Calculated values of the surface energy and mean nearest-neighbour distance follow for 15 films with (001) faces. The method is EAM, and the program is LAMMPS.

```
crystal,crystal structure,film,surface energy (J/m²),mean nearest-neighbour distance (Å)
ZrAg(001),P4/nmm,6.5 Å,2.2,2.8719
AlAg8(001),I4/mmm,6.1 Å,1.0,2.8355
AlAg(001),I4_1/amd,6.3 Å,1.0,2.8104
TiAl2(001),I4_1/amd,6.1 Å,1.1,2.7911
TaMo2(001),Cmcm,11.2 Å,2.2,2.7360
W4Mo3(001),I4/mmm,11.0 Å,3.2,2.7240
Mo(001),bcc,6.3 Å,2.5,2.7180
W(001),bcc,11.2 Å,2.7,2.7017
WMo(001),P2_1/m,15.4 Å,3.1,2.6961
W2Mo5(001),C2/m,10.3 Å,2.8,2.6674
ZrNi(001),Cmcm,12.2 Å,2.0,2.6223
CuAg(001),C2/m,8.6 Å,1.2,2.6213
NiAu(001),C2/m,4.3 Å,1.3,2.5718
Cu(001),fcc,5.4 Å,1.3,2.5351
Fe(001),bcc,12.7 Å,2.5,2.4874
```

The mean nearest-neighbour distance ranges from 2.4874 Å for Fe(001) to 2.8719 Å for ZrAg(001). For these crystals, the surface energy gives no clear indication of the mean nearest-neighbour distance.